**Calculated maximum shift of a host atom, outward shift of the neighbours and defect formation energy of nitrogen vacancies**

Below are 13 nitrogen vacancies with their maximum shift of a host atom, outward shift of the neighbours and defect formation energy, each calculated in UPET using PET-OMAD-S.

```
crystal     crystal structure                                                     defect  max. shift of a host atom (Å)  mean outward shift of neighbours (Å)  defect formation energy (eV)
CrMoN2                   P3m1                  N vacancy (site 4 of 4), cell of 31 atoms                           0.13                                 0.036                         1.790
Zr2HfN3                 P-3m1        N vacancy (next to 3 Hf and 3 Zr), cell of 23 atoms                           0.04                                 0.037                         3.378
Hf2CN                    R-3m                                N vacancy, cell of 31 atoms                           0.03                                 0.029                         3.936
Y2Sc2InN5                C2/m   N vacancy (next to 2 In, 1 Sc and 3 Y), cell of 29 atoms                           0.11                                 0.028                         2.626
Ga2AsN                    R3m                                N vacancy, cell of 27 atoms                           1.73                                -0.247                         0.521
WMoN2                    P3m1                  N vacancy (site 2 of 4), cell of 31 atoms                           0.06                                -0.034                         1.630
Sc3In2N5                 C2/m        N vacancy (next to 4 In and 2 Sc), cell of 29 atoms                           0.09                                -0.016                         1.715
ZrN                 rock salt                                N vacancy, cell of 53 atoms                           0.06                                 0.060                         3.155
ZrHfTi4N6                C2/m  N vacancy (next to 1 Hf, 3 Ti and 2 Zr), cell of 23 atoms                           0.08                                 0.050                         3.026
HfTi2N3                I4/mmm        N vacancy (next to 4 Hf and 2 Ti), cell of 29 atoms                           0.03                                 0.015                         3.409
V3Al3N8                   P-6                 N vacancy (next to 3 Al), cell of 27 atoms                           0.10                                -0.100                         2.191
Ta2Nb2CN3                P3m1                  N vacancy (site 1 of 3), cell of 31 atoms                           0.03                                -0.023                         2.469
AlGa3As2N2               Cmm2                                N vacancy, cell of 31 atoms                           0.41                                -0.016                         1.754
```

Crystals with a higher defect formation energy tend to have a larger outward shift of the neighbours as well. Compare the N vacancy in Hf2CN with the N vacancy in ZrN: the defect formation energy of the N vacancy in Hf2CN is higher at 3.936 eV (against 3.155 eV), but its outward shift of the neighbours of 0.029 Å is smaller than the 0.060 Å of the N vacancy in ZrN. The 3 crystals that contain zirconium have a mean outward shift of the neighbours of 0.049 Å, the rest -0.033 Å. At the top in outward shift of the neighbours stands the N vacancy in ZrN with 0.060 Å, at the bottom the N vacancy in Ga2AsN with -0.247 Å. The defect energies use the pure elements as the source and sink of atoms. The defects themselves are neutral.